# Calculated volume per atom and formation energy for crystals that contain arsenic

For 11 crystals that contain arsenic, I give the volume per atom and formation energy below. These are calculated values, obtained with PBEsol as implemented in GPAW 26.7.0.

```
crystal	structure	volume per atom (Å³)	formation energy (eV/atom)
In4As3P	Pmm2	27.4	-0.2038
ZrAsP	Pmc2_1	17.4	-0.9977
KZnAs	half-Heusler	25.0	-0.0122
Na4In2SbAs	P4/mmm	24.1	-0.1784
BaLiAs	P-6m2	26.5	-0.9437
Al2InAsN2	P3m1	15.8	-0.3432
Rh4PbAs	R-3m	17.2	-0.0324
InTlAsBr	Fmmm	27.8	-0.2841
CuPd5As2P2	Fmm2	17.5	-0.1913
Na3SbAs2Cl2	Fmm2	23.6	-0.6803
Al2GaInSbAs3	Cm	25.6	-0.2628
```

Across this table, knowing the volume per atom says little about the formation energy. I note that ZrAsP and CuPd5As2P2 are close in volume per atom, 17.4 Å³ versus 17.5 Å³, yet far apart in formation energy, -0.9977 eV/atom versus -0.1913 eV/atom.